# Calculated minimum direct gap and ionisation energy in films with (110) faces

Calculations with RPBE in SIESTA gave minimum direct gap and ionisation energy for 8 films with (110) faces. The table collects the results.

| crystal | crystal structure | film | minimum direct gap (eV) | ionisation energy (eV) |
|---|---|---|---|---|
| KNaAu2(110) | P4/mmm | 5.3 Å | 0.36 | 2.8 |
| Sn4PbTe5(110) | I4/mmm | 9.7 Å | 0.56 | 4.2 |
| LuN(110) | rock salt | 10.1 Å | 0.81 | 2.5 |
| BSb(110) | zinc blende | 7.4 Å | 1.11 | 4.6 |
| TiO2(110) | rutile | 13.1 Å | 2.06 | 7.0 |
| SiGeO4(110) | I4_1md | 6.5 Å | 2.47 | 8.2 |
| AlN(110) | zinc blende | 6.2 Å | 2.81 | 5.7 |
| ZrSiO4(110) | I4_1/amd | 4.7 Å | 3.86 | 7.5 |

Crystals with a higher ionisation energy mostly have a larger minimum direct gap as well. The rule has exceptions. The tendency fails for KNaAu2(110) and LuN(110). The ionisation energy is 2.8 eV for KNaAu2(110) and 2.5 eV for LuN(110). The minimum direct gap is 0.36 eV for KNaAu2(110) and 0.81 eV for LuN(110), so that of KNaAu2(110) is smaller. Crystals that contain oxygen number 3. Their ionisation energy averages 7.6 eV. The rest average 4.0 eV. At 8.2 eV, SiGeO4(110) has the highest ionisation energy in the table. At the other end stands LuN(110), with 2.5 eV.